This table records the calculated gap between filled and empty levels and outward shift of the neighbours for 12 selenium vacancies in crystals that contain sulfur. All calculations were done with LDA in CP2K.

| crystal | crystal structure | defect | gap between filled and empty levels (eV) | mean outward shift of neighbours (Å) |
|---|---|---|---|---|
| Mo4Te4Se3S | Pm | Se vacancy (site 1 of 3), cell of 23 atoms | 0.000 | -0.040 |
| Hg2SeS | P-4m2 | Se vacancy, cell of 31 atoms | 0.363 | -0.186 |
| Pb4TeSeS2 | C2/m | Se vacancy, cell of 31 atoms | 0.215 | -0.058 |
| Pb4SeS3 | Pm-3m | Se vacancy, cell of 31 atoms | 0.000 | -0.123 |
| TiSnSeS3 | P3m1 | Se vacancy, cell of 23 atoms | 0.000 | -0.044 |
| GaIn3Se3S | P3m1 | Se vacancy (site 1 of 3), cell of 31 atoms | 0.438 | -0.274 |
| Sn2SeS3 | P3m1 | Se vacancy, cell of 23 atoms | 0.000 | 0.014 |
| Ge2SeS | – | Se vacancy, sheet, cell of 31 atoms | 0.812 | -0.401 |
| Sb2TeSeS | R3m | Se vacancy, cell of 34 atoms | 0.086 | -0.125 |
| Pb2SeS | R-3m | Se vacancy, cell of 27 atoms | 0.299 | -0.093 |
| In4TeSe2S | P3m1 | Se vacancy (site 1 of 2), cell of 31 atoms | 0.240 | -0.237 |
| Zn2SeS | P-4m2 | Se vacancy, cell of 31 atoms | 1.944 | -0.229 |

The gap between filled and empty levels and the outward shift of the neighbours mostly ran in opposite directions: crystals with a larger gap between filled and empty levels generally showed a smaller outward shift of the neighbours. Comparing the Se vacancy in Hg2SeS with the Se vacancy in In4TeSe2S went against the tendency: the gap between filled and empty levels of the Se vacancy in Hg2SeS was larger (0.363 eV against 0.240 eV), yet its outward shift of the neighbours was larger (-0.186 Å against -0.237 Å).

Another exception was found for the Se vacancy in Pb4TeSeS2 and the Se vacancy in Pb4SeS3. Although the gap between filled and empty levels of the Se vacancy in Pb4TeSeS2 was larger (0.215 eV, compared with 0.000 eV for the Se vacancy in Pb4SeS3), its outward shift of the neighbours of -0.058 Å was larger than the -0.123 Å of the Se vacancy in Pb4SeS3. In this set, the outward shift of the neighbours was largest for the Se vacancy in Sn2SeS3, with 0.014 Å, and smallest for the Se vacancy in Ge2SeS, with -0.401 Å.